The table lists the volume per atom, maximum zone-centre phonon frequency without LO shift and formation energy of 6 crystals of space group I4/mmm that contain chlorine, calculated with PBE in VASP. The mean atomic mass is not a calculated result but follows directly from the chemical formula.

| crystal | mean atomic mass (u) | volume per atom (Å³) | max. phonon at Γ, no LO shift (cm⁻¹) | formation energy (eV/atom) |
|---|---|---|---|---|
| Na4BrCl3 | 35 | 24.096 | 182.1 | -1.780 |
| Li5Br4Cl | 39 | 20.193 | 342.7 | -1.656 |
| Na4MgTe2Cl2 | 49 | 26.288 | 289.0 | -1.180 |
| K5Br4Cl | 55 | 36.759 | 155.8 | -1.858 |
| Cu5Br4Cl | 67 | 19.279 | 176.2 | -0.159 |
| CsRb3Br2Cl2 | 78 | 42.367 | 109.2 | -1.904 |

The maximum zone-centre phonon frequency without LO shift ranges from 109.2 cm⁻¹ for CsRb3Br2Cl2 to 342.7 cm⁻¹ for Li5Br4Cl. A higher mean atomic mass is mostly accompanied by a lower maximum zone-centre phonon frequency without LO shift in this table. An exception is Li5Br4Cl: its mean atomic mass is higher than that of Na4BrCl3 (39 u against 35 u), yet its maximum zone-centre phonon frequency without LO shift is higher (342.7 cm⁻¹ against 182.1 cm⁻¹).